# Computed values: density and volume per atom of crystals that contain hafnium

The table covers 12 crystals that contain hafnium. Its columns give the density and volume per atom, computed with PBEsol in the unnamed code.

| crystal | structure | density (g/cm³) | volume per atom (Å³) |
|---|---|---|---|
| Hf3GeO8 | Pmmm | 8.628 | 11.81 |
| ZrHfSe4 | P4/mmm | 7.104 | 22.81 |
| Hf3TaSiGe | C2 | 12.736 | 17.76 |
| Hf3CoNiSi3 | Cmc2_1 | 10.328 | 14.82 |
| Hf5TaCN5 | P3m1 | 14.048 | 11.38 |
| Sr3ZrHf2O9 | P4/mmm | 6.798 | 13.92 |
| HfSiGe2O8 | Cmm2 | 6.779 | 9.80 |
| ZrHfSe4 | P-4m2 | 7.016 | 23.10 |
| Hf2ZnIN3 | P4/mmm | 9.545 | 14.69 |
| HfSi4Ge2C3 | P3m1 | 5.713 | 13.72 |
| Hf5CuSn3 | P6_3/mcm | 12.153 | 19.92 |
| Hf6Co3NiSi6 | Cm | 10.347 | 14.79 |

The volume per atom says little about the density here. The two do not follow each other in any clear way. Density is mass per atom over volume per atom. Using u and Å³, the conversion factor to g/cm³ is 1.6605. Split the table in two. The 3 crystals that contain zirconium have a mean density of 6.973 g/cm³. The others have a mean of 10.031 g/cm³.

These results say nothing about whether each crystal can actually be made. Some of them exist only on paper.